**The ionisation energy and effective electron mass of single layers**

This section turns to 9 single layers, whose ionisation energy and effective electron mass were computed with PBE as implemented in CP2K 2026.2 and are listed in the table that follows.

\begin{tabular}{lrr}
\hline
crystal & ionisation energy (eV) & electron mass (mₑ) \\
\hline
WSeS & 5.325 & 0.32 \\
CdSnSe2 & 4.704 & 0.33 \\
BiSbTe2Se & 5.293 & 0.10 \\
Bi4Sb2S9 & 6.324 & 0.16 \\
YBiI6 & 6.625 & 2.71 \\
Bi4Sb2Te9 & 4.444 & 0.09 \\
ZrHfSe4 & 5.746 & 0.31 \\
CdHgBr4 & 7.194 & 0.48 \\
LaBiS2O & 5.280 & 0.12 \\
\hline
\end{tabular}

Within this set, CdHgBr4 has the highest ionisation energy, at 7.194 eV, whereas Bi4Sb2Te9 has the lowest ionisation energy, at 4.444 eV. On the whole, crystals with a larger effective electron mass also tend to have a higher ionisation energy, although the tendency is not without exceptions. An exception can be seen in CdSnSe2 compared with Bi4Sb2S9, since CdSnSe2 has a larger effective electron mass (0.33 mₑ as opposed to 0.16 mₑ) but a lower ionisation energy (4.704 eV as opposed to 6.324 eV).